We have now calculated the Poisson's ratio and bulk modulus for 19 crystals that contain indium, using MACE-MPA-0 in MACE, and the results are collected in the table. The mean atomic mass is not a calculated result. It follows directly from the formula.

```
crystal        structure  Poisson's ratio  bulk modulus (GPa)  mean atomic mass (u)
ScNb2InO8             P2            0.333                 156                  39.5
MnAlIn2O6          P-6m2            0.325                 170                  40.8
AlGaInN3            Imm2            0.282                 157                  42.3
InBPN             Pmc2_1            0.368                  89                  42.7
Al3GaIn2P6          P31m            0.301                  84                  47.2
Al3In         Cu3Au type            0.373                  54                  48.9
ScInFeS4            Imma            0.352                  77                  49.1
Al3GaInAs3P2          Cm            0.306                  78                  55.2
Ga2In2SbP3          Cmm2            0.301                  62                  73.0
In2Ni3Cu           P-6m2            0.305                  95                  78.2
LiInAgPd           F-43m            0.387                  77                  84.0
AlIn3SbAs2P           Pm            0.316                  56                  84.3
Ga3InSb3P             Pm            0.289                  49                  90.0
Ga3InSb4            Pmm2            0.287                  47                 101.4
Al2In5Sb7            R3m            0.310                  42                 105.7
In2SbAs           P4/nmm            0.353                  52                 106.6
Lu2MgIn          Heusler            0.296                  54                 122.3
InAuPdSn            P3m1            0.388                  78                 134.2
AlInBi2             R-3m            0.375                  42                 139.9
```

We see no clear relation between the Poisson's ratio and the mean atomic mass in this table. Compare ScInFeS4 and In2SbAs. Their Poisson's ratio values, 0.352 and 0.353, are nearly equal, whereas their mean atomic mass values, 49.1 u and 106.6 u, are clearly apart. If we take only the 6 crystals that contain gallium, their mean Poisson's ratio is 0.294, while the rest of the table averages 0.345. At the top end of the Poisson's ratio column is InAuPdSn (0.388), and at the bottom end is AlGaInN3 (0.282).